# Crystals of two elements: mean nearest-neighbour distance and elastic constant C44

The table holds the mean nearest-neighbour distance and elastic constant C44 of 18 crystals of two elements. All values are my own calculations with RPBE, run in GPAW 26.7.0.

```
crystal	mean nearest-neighbour distance (Å)	C44 (GPa)
ScN (rock salt)	2.27	164.73
GeO2 (rutile)	1.91	128.27
InN (rock salt)	2.37	115.20
TaC (zinc blende)	2.10	84.52
SnO2 (rutile)	2.10	83.32
HfRu (CsCl type)	2.83	77.29
NiSi2 (fluorite)	2.38	66.62
SiGe (zinc blende)	2.45	64.98
ScGa (CsCl type)	2.94	60.44
ScPt (CsCl type)	2.88	50.46
GaP (Pa-3)	2.37	50.24
HfPt (CsCl type)	2.91	45.94
SiGe (P-6m2)	2.44	45.03
Si3As4 (P-43m)	2.44	44.78
ScRu (CsCl type)	2.80	41.37
LaP (rock salt)	3.05	33.84
Ge3As4 (P-43m)	2.53	31.39
InAs (rock salt)	2.90	16.30
```

Of all entries, ScN comes out with the highest elastic constant C44 (164.73 GPa), while InAs has the lowest (16.30 GPa). Where the elastic constant C44 is higher, the mean nearest-neighbour distance tends to be smaller, with some exceptions. ScGa does not fit this: its elastic constant C44 is higher than that of Ge3As4 (60.44 GPa against 31.39 GPa), yet its mean nearest-neighbour distance is larger (2.94 Å against 2.53 Å). Mean elastic constant C44: 30.82 GPa over the 3 crystals that contain arsenic, 74.15 GPa over the rest.